## Maximum zone-centre phonon frequency without LO shift and elastic constant C13 of crystals of space group R3m

This table covers 13 crystals of space group R3m. The columns give maximum zone-centre phonon frequency without LO shift and elastic constant C13, calculated with PET-MAD-S 1.6 in UPET. The mean atomic mass follows directly from the formula. It was not calculated.

```
crystal,"max. phonon at Γ, no LO shift (cm⁻¹)",C13 (GPa),mean atomic mass (u)
MoSiC2,764.03,115.9,37.01
YSc3GaN5,671.01,84.3,36.35
Si7Ge3C4,816.19,84.2,33.04
HgSnN2,629.77,77.4,86.83
Ga3InSb2N2,608.34,53.5,74.44
Al4Sb2PN,712.35,45.7,49.55
AlB4As2P3,745.53,44.5,31.30
GaAlAs2,361.80,31.7,61.64
BaAg4SbP,221.08,30.4,103.08
AlCuTe2,373.33,27.1,86.43
Cd4HgTe5,157.23,27.0,128.82
LiCuBrF,346.56,22.4,42.35
Na2Hf3Cl8,288.36,16.9,66.54
```

The elastic constant C13 is highest for MoSiC2 (115.9 GPa) and lowest for Na2Hf3Cl8 (16.9 GPa). A higher maximum zone-centre phonon frequency without LO shift mostly goes with a higher elastic constant C13. Compare AlB4As2P3 and HgSnN2. For AlB4As2P3, the maximum zone-centre phonon frequency without LO shift is 745.53 cm⁻¹, for HgSnN2 it is 629.77 cm⁻¹. So the maximum zone-centre phonon frequency without LO shift of AlB4As2P3 is higher. But the elastic constant C13 of AlB4As2P3, 44.5 GPa, is lower than that of HgSnN2, 77.4 GPa.